Listed: net spin moment per atom, Fermi velocity and density of states near the Fermi level of 8 crystals that contain cobalt, computed with WC in FLEUR. Relaxation of the structures was done earlier, with r2SCAN, a different method. The mean atomic mass is not a calculated result. It follows from the formula.

| crystal | net moment per atom (μB) | mean Fermi velocity (×10⁵ m/s) | mean atomic mass (u) | DOS within 0.2 eV of the Fermi level (states/eV per atom) |
|---|---|---|---|---|
| CoCu2Sn (Heusler) | 0.223 | 3.685 | 76.2 | 0.8 |
| CoSi (CsCl type) | 0.259 | 2.557 | 43.5 | 0.9 |
| CoNiPdPt (P2/m) | 0.815 | 2.663 | 104.8 | 1.3 |
| MnCo2Sn (Heusler) | 1.257 | 5.136 | 72.9 | 0.3 |
| MnCo2Pb (Heusler) | 1.280 | 4.885 | 95.0 | 0.4 |
| Co2Ni (CdI2 type) | 1.287 | 3.283 | 58.9 | 1.0 |
| Co3Pt (Cu3Au type) | 1.412 | 3.226 | 93.0 | 1.2 |
| MnCo (CsCl type) | 2.005 | 3.229 | 56.9 | 0.9 |

At 2.005 μB, the net spin moment per atom of MnCo is the largest in the table. The smallest is that of CoCu2Sn, at 0.223 μB. The density of states near the Fermi level and the net spin moment per atom vary independently of each other in this set, as far as can be seen.